The values of density, volume per atom and maximum atomic spin moment shown here for 10 crystals that contain iron were obtained from calculations with PBEsol, run in VASP. The mean atomic mass in the table comes from the formula of each crystal rather than from the calculations.

```
crystal	structure	density (g/cm³)	mean atomic mass (u)	volume per atom (Å³)	max. spin moment of an atom (μB)
FeCu2SnSe4	I-42m	5.752	77	22.3	2.98
Fe2CoNi8Pt	Amm2	10.541	70	11.0	2.78
Fe5Ni3	C2	8.674	57	10.9	2.54
Fe6SnBi	P-6m2	9.804	83	14.0	2.39
MnGaFe2	Heusler	8.896	59	11.0	2.27
Fe2NiRu	R-3m	9.725	68	11.6	2.16
TaFe2W	Heusler	14.630	119	13.5	1.40
TiFe2	C2/m	7.360	53	12.0	1.38
NbFe6Ge6	P6/mmm	8.631	66	12.8	1.35
Fe2Si	I4/mmm	7.439	47	10.4	1.17
```

The volume per atom ranges from 10.4 Å³ for Fe2Si to 22.3 Å³ for FeCu2SnSe4. On the whole, mean atomic mass and volume per atom rise together in this table: where the mean atomic mass is higher, the volume per atom is mostly larger too. The comparison of Fe2CoNi8Pt with TiFe2 runs against the tendency: the mean atomic mass of Fe2CoNi8Pt is higher (70 u against 53 u), whereas its volume per atom is smaller (11.0 Å³ against 12.0 Å³).